# The minimum direct gaps of crystals that contain zinc

We calculated the minimum direct gaps for 11 crystals that contain zinc with GLLB-SC in GPAW, and the results are listed below. The crystal structures themselves come from an earlier relaxation with r2SCAN, a separate method. Unlike the other columns, the mean atomic mass is not calculated from the crystal structure but from the formula alone.

| crystal | structure | mean atomic mass (u) | minimum direct gap (eV) |
|---|---|---|---|
| ZnCdTe2 | I-42d | 108 | 1.58 |
| ZnCd2TeSe2 | P3m1 | 96 | 1.23 |
| Zn4Te3Se | I-42m | 90 | 1.93 |
| ZnCd3S4 | P3m1 | 66 | 2.47 |
| ZnBe2Br6 | C222 | 63 | 5.96 |
| Zn5CdSe2S4 | P3m1 | 60 | 2.53 |
| Zn3SeS2 | Imm2 | 57 | 3.02 |
| Zn2CdO3 | Cmc2_1 | 49 | 1.61 |
| ZnGa2S4 | I-42m | 48 | 3.47 |
| ZnCdSi2O6 | R3 | 33 | 5.36 |
| Mg5ZnS6 | C2/m | 32 | 3.80 |

The minimum direct gap runs from 1.23 eV for ZnCd2TeSe2 up to 5.96 eV for ZnBe2Br6. Crystals with a larger minimum direct gap mostly have a lower mean atomic mass. Here is one case that does not fit: the minimum direct gap is 5.96 eV for ZnBe2Br6 and 1.61 eV for Zn2CdO3, while the mean atomic mass is 63 u for ZnBe2Br6 and 49 u for Zn2CdO3, so ZnBe2Br6 has the higher mean atomic mass of the two. ZnCdTe2 and Zn2CdO3 are close in minimum direct gap, 1.58 eV against 1.61 eV, yet they differ clearly in mean atomic mass, 108 u against 49 u.